This section records the ionisation energy and surface energy calculated for 13 films that contain tellurium. All values came from r2SCAN calculations carried out in VASP.

| crystal | crystal structure | film | ionisation energy (eV) | surface energy (J/m²) |
|---|---|---|---|---|
| SnPb4Te2S3(010) | I4mm | 6.2 Å | 3.85 | 0.10 |
| HgCdTe2(11-20) | R3m | 9.4 Å | 5.34 | 0.20 |
| SnPb2Te2Se(11-20) | P-3m1 | 8.9 Å | 4.66 | 0.26 |
| Cd5Te4Se(100) | I-4m2 | 9.1 Å | 5.59 | 0.27 |
| ZnHg2TeS2(100) | Imm2 | 6.4 Å | 5.75 | 0.28 |
| BaTeS2(100) | P-42_1m | 7.2 Å | 5.69 | 0.29 |
| Sn2Te5(010) | C2/m | 10.7 Å | 4.68 | 0.30 |
| SrTe(001) | rock salt | 13.4 Å | 4.74 | 0.33 |
| Ag2HgSiTe4(100) | I-42m | 6.3 Å | 5.35 | 0.34 |
| TeO2(101) | P4_12_12 | 8.1 Å | 6.29 | 0.39 |
| Zn5TeSe2S2(100) | Imm2 | 6.0 Å | 5.40 | 0.45 |
| NaLaTe2(10-10) | R-3m | 7.9 Å | 5.48 | 0.69 |
| TiRuTe(110) | half-Heusler | 8.6 Å | 4.10 | 1.38 |

The values did not reveal any clear connection between the ionisation energy and the surface energy.